**Band gaps for a set of crystals of two elements**

Calculations with HSEsol in VASP 6.6.1 provided the band gaps of 14 crystals of two elements, which are summarized in the table below. The geometries were taken from an earlier relaxation with PBE. Note on the table: the mean atomic mass follows from the formula and is not an output of the calculations.

```
crystal             band gap (eV)  mean atomic mass (u)
SiC (P6_3mc)                  3.1                  20.0
Bi4Te3 (R-3m)                 0.0                 174.1
TiZn (CsCl type)              0.0                  56.6
SiO2 (P3_121)                 7.4                  20.0
SiO2 (P6_222)                 7.2                  20.0
CuCl (wurtzite)               2.3                  49.5
CuI (wurtzite)                2.5                  95.2
GeC (R-3m)                    1.1                  42.3
AlH3 (R-3c)                   3.1                   7.5
GaBi (zinc blende)            0.0                 139.4
WO2 (rutile)                  0.0                  71.9
InSb (wurtzite)               0.0                 118.3
Sr2Si (Pnma)                  0.8                  67.8
HgF2 (fluorite)               2.7                  79.5
```

When the crystals are compared pairwise, the one with the larger band gap mostly has the lower mean atomic mass. Not every pair follows the rule. For CuI the band gap is 2.5 eV and for TiZn it is 0.0 eV, yet the mean atomic mass of CuI (95.2 u) is higher than that of TiZn (56.6 u). The mean band gap is 1.2 eV for the crystals outside the group of 4 that contain silicon, and 4.6 eV within that group.